## A table of calculated mean nearest-neighbour distance and surface energy for films that contain ruthenium

Calculations with MACE-MPA-0 in MACE gave the mean nearest-neighbour distance and surface energy for 17 films that contain ruthenium, which are tabulated below.

```
crystal,crystal structure,film,mean nearest-neighbour distance (Å),surface energy (J/m²)
RuAsP(100),Pmn2_1,4.4 Å,2.32,1.4
CoNiRu2(110),Pmmm,4.2 Å,2.49,1.9
Ti4NbRu5(101),P4/m,5.6 Å,2.52,2.6
CeRuPO(100),P4/nmm,4.0 Å,2.19,1.3
CoRu(001),P2/m,19.1 Å,2.52,2.1
AgRu3(110),P4/mmm,7.6 Å,2.62,2.0
Ta2RuW(110),P4/mmm,11.2 Å,2.72,2.7
Ru2SbP(100),Pmn2_1,7.9 Å,2.40,1.2
CoNiRu(010),P2_1/m,3.8 Å,2.41,2.5
SrRuO3(100),Pnma,11.0 Å,2.07,1.1
CoNiPtRu(110),P4mm,5.6 Å,2.54,2.3
TiTaRu2(100),Pmma,4.4 Å,2.63,2.0
CoRu3(001),C2/m,9.1 Å,2.55,2.6
RuSi(110),CsCl type,10.2 Å,2.50,1.7
NbRuSb(110),half-Heusler,10.9 Å,2.63,1.7
NiPtRu2(010),Cm,5.3 Å,2.52,2.4
Sr2RuMoO6(100),I4/m,11.2 Å,2.08,1.1
```

Across the table, the surface energy and the mean nearest-neighbour distance mostly increased together. Against this tendency, the surface energy of CoNiRu(010) (2.5 J/m²) exceeded that of NbRuSb(110) (1.7 J/m²), while the mean nearest-neighbour distance of CoNiRu(010), at 2.41 Å, was smaller than that of NbRuSb(110), at 2.63 Å.